Please find below the electron affinity and ionisation energy of 6 films with (100) faces that contain sulfur, which I calculated with LAK in VASP 6.6.1. For the structures themselves, I relied on an earlier relaxation with PBEsol.

```
crystal	crystal structure	film	electron affinity (eV)	ionisation energy (eV)
KCu3S2(100)	C2/m	19.8 Å	2.794	3.5
BaSeS3(100)	P2_1/m	16.3 Å	3.417	5.1
Zn5TeSeS3(100)	Imm2	5.9 Å	3.440	5.2
Ag2GeS3(100)	Cmc2_1	11.7 Å	4.158	5.9
In2TeS(100)	Pmn2_1	8.4 Å	4.352	5.5
GaInS2(100)	Pmn2_1	5.7 Å	4.910	5.9
```

Crystals with a higher ionisation energy tend, on the whole, to have a larger electron affinity as well. This does not hold for Ag2GeS3(100) and In2TeS(100). The ionisation energy of Ag2GeS3(100) is higher, at 5.9 eV against 5.5 eV, but its electron affinity is smaller, at 4.158 eV against 4.352 eV.